**Calculated band gaps: crystals that contain oxygen**

Calculated band gaps of 8 crystals that contain oxygen are given below. Method: PW91. Program: GPAW. All crystal structures come from a prior relaxation with PBE. The mean atomic mass is not a calculated result. It follows from the formula.

| crystal | structure | mean atomic mass (u) | band gap (eV) |
|---|---|---|---|
| CO2 | P4_12_12 | 14.7 | 6.672 |
| SiO2 | P3_221 | 20.0 | 5.745 |
| Li2AlGaO4 | C2/m | 21.8 | 4.578 |
| TiSiO4 | R-3m | 23.3 | 3.254 |
| Mg2ZnCdO4 | P4/mmm | 36.3 | 0.181 |
| TiNbPb2O6 | P4/mmm | 65.1 | 0.000 |
| TiAlBi2O6 | P4/mmm | 58.9 | 0.000 |
| BaCa2PbO | P4/mmm | 88.1 | 0.000 |

As a tendency, mean atomic mass is lower in crystals whose band gap is larger. These calculations do not show whether all of these crystals can be made. Some exist only on paper.